Ionisation energy and band gap calculated for films that contain germanium

Calculations with r2SCAN in VASP give the ionisation energy and band gap of the 15 films that contain germanium listed in the table below. The structures used here are not relaxed with the present method but had been relaxed earlier with PBE.

| crystal | crystal structure | film | ionisation energy (eV) | band gap (eV) |
|---|---|---|---|---|
| SrCaGe(100) | Pnma | 8.2 Å | 2.2 | 0.215 |
| SiGe3(10-10) | P6_3mc | 13.9 Å, H-capped | 4.5 | 0.860 |
| GeSn(11-20) | R-3m | 8.8 Å, H-capped | 4.7 | 0.475 |
| SiGe5(11-20) | P3m1 | 8.1 Å, H-capped | 4.7 | 1.328 |
| Ge2SnTe3(010) | Cm | 8.6 Å | 4.9 | 0.788 |
| Si2GeSn(11-20) | P3m1 | 8.2 Å, H-capped | 4.9 | 1.635 |
| Si2Ge(010) | Imm2 | 5.9 Å, H-capped | 5.0 | 1.761 |
| GeTe(11-20) | R3m | 6.3 Å | 5.1 | 0.773 |
| Ge2TeS(010) | Cm | 8.1 Å | 5.1 | 1.122 |
| Ge5Se2O8(001) | – | 9 Å, Se at the surface | 6.6 | 1.562 |
| MgGeO3(001) | C2/c | 10.3 Å | 7.0 | 2.597 |
| ZrGeO4(100) | I-4m2 | 7.7 Å | 7.0 | 3.206 |
| SiGeO4(001) | P2/c | 7.0 Å | 7.6 | 3.334 |
| GeO2(001) | Pa-3 | 7.1 Å | 8.4 | 2.007 |
| GeSnO4(010) | Pmn2_1 | 9.3 Å | 8.6 | 1.984 |

The highest ionisation energy in the table belongs to GeSnO4(010) (8.6 eV), the lowest to SrCaGe(100) (2.2 eV). Crystals with a higher ionisation energy tend to have a larger band gap as well, though the rule is not without exceptions. Exceptions exist, and GeTe(11-20) and SiGe5(11-20) provide one. Although GeTe(11-20) has the higher ionisation energy of the two, 5.1 eV against 4.7 eV, its band gap of 0.773 eV is smaller than that of SiGe5(11-20), 1.328 eV. Among the 6 crystals that contain oxygen, the mean ionisation energy is 7.5 eV. The remaining crystals have a mean of 4.6 eV.